The elastic constant C11, elastic constant C12 and formation energy shown here for 12 crystals that contain indium are calculated values. MACE was used, with MACE-MPA-0 as the method.

| crystal | structure | C11 (GPa) | C12 (GPa) | formation energy (eV/atom) |
|---|---|---|---|---|
| ScInN2 | P4/nmm | 325.54 | 65 | −0.81 |
| Al2Ga3InN6 | P-4m2 | 314.92 | 36 | −0.71 |
| GaInPt4 | P-6m2 | 245.38 | 216 | −0.39 |
| In3Te2S | I4/mmm | 56.79 | 34 | −0.32 |
| GaIn4As4P | I-4m2 | 94.41 | 27 | −0.25 |
| In3SbAs2 | I-4m2 | 78.28 | 24 | −0.19 |
| InNi6Sn | P4/mmm | 227.99 | 128 | −0.12 |
| InCuAu | P3m1 | 131.40 | 84 | 0.01 |
| In2Ag3Sn | P4/mmm | 64.62 | 46 | 0.02 |
| InFeAgPd | F-43m | 112.27 | 120 | 0.03 |
| Ga3InB | Pm-3m | 43.65 | 54 | 0.32 |
| InGe2N | P6_3/mmc | 11.16 | 140 | 0.37 |

For InGe2N, a formation energy of 0.37 eV/atom is calculated, which is the highest in the table. The lowest formation energy is that of ScInN2, −0.81 eV/atom. Crystals with a higher formation energy tend to have a lower elastic constant C11. This does not hold for every pair. InCuAu has a higher formation energy than In3Te2S (0.01 eV/atom against −0.32 eV/atom), but a higher elastic constant C11 (131.40 GPa against 56.79 GPa).